# Computed volume per atom and maximum zone-centre phonon frequency without LO shift of crystals that contain caesium

Values of volume per atom and maximum zone-centre phonon frequency without LO shift were calculated for 9 crystals that contain caesium using MACE-MPA-0 in MACE and are tabulated here.

```
crystal     structure  volume per atom (Å³)  max. phonon at Γ, no LO shift (cm⁻¹)
Cs2CuAgO2        C2/m                 28.93                                571.95
CsNaCd8As6       Pmmm                 27.80                                167.85
CsLiNb2S6         R32                 22.44                                379.06
CsScNb2O7      P4/mmm                 15.67                                867.98
CsS2O6           R-3m                 11.63                                714.29
Cs2TeI6         Fm-3m                 49.58                                149.53
CsNbO3           P4mm                 19.27                                811.74
CsTiSeO          Pmm2                 28.40                                346.81
Cs2SiPbO4       P-3m1                 17.73                                442.01
```

Across the table, Cs2TeI6 is at the top end of the volume per atom range with 49.58 Å³, and CsS2O6 is at the bottom end with 11.63 Å³. There is an inverse tendency: where the maximum zone-centre phonon frequency without LO shift is higher, the volume per atom is usually smaller.

The tendency does not hold for Cs2CuAgO2 and CsNaCd8As6. Although Cs2CuAgO2 has a higher maximum zone-centre phonon frequency without LO shift (571.95 cm⁻¹ against 167.85 cm⁻¹), its volume per atom is larger (28.93 Å³ against 27.80 Å³). Of the crystals listed, 6 contain oxygen. Their mean volume per atom is 20.27 Å³, while the others average 33.27 Å³.